Mean nearest-neighbour distance, Debye temperature and elastic constant C12 of crystals that contain palladium

Listed below are 6 crystals that contain palladium together with their mean nearest-neighbour distance, Debye temperature and elastic constant C12. All values were obtained from PBEsol calculations performed in Quantum ESPRESSO 7.5.

| crystal | mean nearest-neighbour distance (Å) | elastic Debye temperature (K) | C12 (GPa) |
|---|---|---|---|
| TiPdSi (half-Heusler) | 2.52 | 419.5 | 133.3 |
| PdAs2 (Pa-3) | 2.46 | 335.2 | 71.5 |
| ZrPdSn (half-Heusler) | 2.73 | 328.2 | 97.6 |
| ScPdAs (half-Heusler) | 2.62 | 321.1 | 102.9 |
| BaPd2 (cubic Laves) | 2.96 | 225.8 | 76.3 |
| YPd2Pb (Heusler) | 2.94 | 194.1 | 101.6 |

Across the table, the mean nearest-neighbour distance mostly falls as the Debye temperature rises, though not in every case. One case that departs from this is TiPdSi, whose Debye temperature of 419.5 K exceeds the 335.2 K of PdAs2, while its mean nearest-neighbour distance of 2.52 Å is larger than the 2.46 Å of PdAs2. The mean nearest-neighbour distance ranges from 2.46 Å for PdAs2 to 2.96 Å for BaPd2.